Calculated ionisation energy and minimum direct gap of films that contain tellurium

We consider 17 films that contain tellurium. Their ionisation energy and minimum direct gap, given in the table, are results of PBEsol calculations carried out in the unnamed code.

| crystal | crystal structure | film | ionisation energy (eV) | minimum direct gap (eV) |
|---|---|---|---|---|
| Mg2TeS(11-20) | P3m1 | 4.3 Å | 5.781 | 2.60 |
| Mg4TeSe3(11-20) | R3m | 10.8 Å | 5.700 | 2.16 |
| GaBiTeO6(11-20) | P312 | 5.2 Å | 7.278 | 2.14 |
| BeTe(110) | zinc blende | 17.8 Å | 5.212 | 2.00 |
| Mg2Cd3Te3Se2(010) | Cm | 8.9 Å | 5.632 | 1.83 |
| Cd4HgTe4Se(100) | Imm2 | 4.5 Å | 5.370 | 1.80 |
| Cd2TeSe(11-20) | P3m1 | 6.7 Å | 5.619 | 1.72 |
| Zn4BeTe2Se3(100) | Imm2 | 6.1 Å | 5.279 | 1.68 |
| Zn5TeSe2S2(010) | Imm2 | 8.0 Å | 5.238 | 1.53 |
| MgAg2GeTe4(100) | I-42m | 6.3 Å | 5.370 | 1.40 |
| ZnHg4Te4Se(11-20) | R3m | 4.5 Å | 5.137 | 1.39 |
| Mg2Zn4Te3S3(010) | Cm | 18.5 Å | 5.273 | 1.35 |
| ZnHgTeSe(11-20) | P3m1 | 8.5 Å | 5.278 | 1.22 |
| GeSnTeSe(11-20) | R3m | 4.2 Å | 4.718 | 0.88 |
| ZnHg3Te2Se2(010) | Cm | 8.7 Å | 5.142 | 0.76 |
| Al2CuAgTe4(100) | I-42m | 9.1 Å | 4.982 | 0.65 |
| ZnCd2Hg3Te3S3(010) | Cm | 13.0 Å | 5.272 | 0.51 |

On the whole, crystals with a higher ionisation energy also have a larger minimum direct gap. One exception is MgAg2GeTe4(100). Its ionisation energy of 5.370 eV exceeds the 5.212 eV of BeTe(110), while its minimum direct gap, at 1.40 eV, is smaller than that of BeTe(110), at 2.00 eV.

The ionisation energy is highest for GaBiTeO6(11-20), which reaches 7.278 eV, and lowest for GeSnTeSe(11-20), which has 4.718 eV. The crystals BeTe(110) and ZnHg3Te2Se2(010) have nearly the same ionisation energy (5.212 eV and 5.142 eV) but clearly different minimum direct gaps (2.00 eV and 0.76 eV).